Using UPET at the PET-OMat-S level, we obtain the shear modulus, volume per atom, elastic constant C12 and elastic constant C44 for 8 crystals that contain iron. The table below summarizes them. The calculations say nothing about whether all of these crystals can be made. Some of them are purely hypothetical.

```
crystal              shear modulus (GPa)  volume per atom (Å³)  C12 (GPa)  C44 (GPa)
FeSe (NiAs type)                    19.4                 16.82        100      17.03
Fe6Si3GeSn2 (P-6m2)                 25.7                 14.46        201      66.44
Fe6SiSn2 (P-62m)                    28.1                 14.15        122      34.97
Y2MnFeO6 (P-6m2)                    69.0                 12.91        109      90.44
GaFeCo2 (Heusler)                   85.5                 11.70        162     131.40
Fe4Co3Ni (I4/mmm)                   44.0                 11.47         56     116.59
MnFe2CoNi12 (R-3m)                  92.8                 11.04        112      80.05
FeNiC2O6 (R-3)                      55.3                  9.76         87      42.94
```

On the whole, the shear modulus falls as the volume per atom rises, although the trend admits exceptions. Compare Y2MnFeO6 with Fe4Co3Ni. The volume per atom of Y2MnFeO6 is larger (12.91 Å³ against 11.47 Å³), while its shear modulus is higher (69.0 GPa against 44.0 GPa). GaFeCo2 and FeNiC2O6 form a further exception. GaFeCo2 has the larger volume per atom (11.70 Å³ against 9.76 Å³), but its shear modulus of 85.5 GPa is higher than the 55.3 GPa of FeNiC2O6. For the volume per atom, FeSe marks the upper end of the table at 16.82 Å³, and FeNiC2O6 marks the lower end at 9.76 Å³. The 3 crystals that contain nickel have a mean volume per atom of 10.76 Å³, the others one of 14.01 Å³.